**How crystals of space group P3m1 compare in densities of states near the Fermi level**

For 9 crystals of space group P3m1, we calculate the densities of states near the Fermi level with r2SCAN, running the calculations in VASP 6.6.1, and collect the results in the table below. Before these calculations, PBEsol relaxes the crystal structures. Unlike the other columns, the mean atomic mass needs no calculation beyond the formula itself.

```
crystal    DOS within 0.2 eV of the Fermi level (states/eV per atom)  mean atomic mass (u)
Ir3Mo7                                                         0.869                 124.8
Nb2CN                                                          0.647                  53.0
In2Ni2Cu                                                       0.547                  82.1
In2Ni2Ag                                                       0.546                  91.0
CuBiS2                                                         0.533                  84.2
In2Ni2Au                                                       0.490                 108.8
InAuO2                                                         0.380                  85.9
HfWCN                                                          0.359                  97.1
AlGa2AsN2                                                      0.161                  44.9
```

The density of states near the Fermi level ranges from 0.161 states/eV per atom for AlGa2AsN2 up to 0.869 states/eV per atom for Ir3Mo7. We find no obvious pattern linking the density of states near the Fermi level to the mean atomic mass across the table.

In the series In2Ni2Cu 0.547 states/eV per atom, In2Ni2Ag 0.546 states/eV per atom, In2Ni2Au 0.490 states/eV per atom, only one element changes, moving down a group of the periodic table, and the density of states near the Fermi level falls at every step. The mean density of states near the Fermi level reaches 0.389 states/eV per atom in the 3 crystals that contain nitrogen and 0.561 states/eV per atom in the remaining crystals.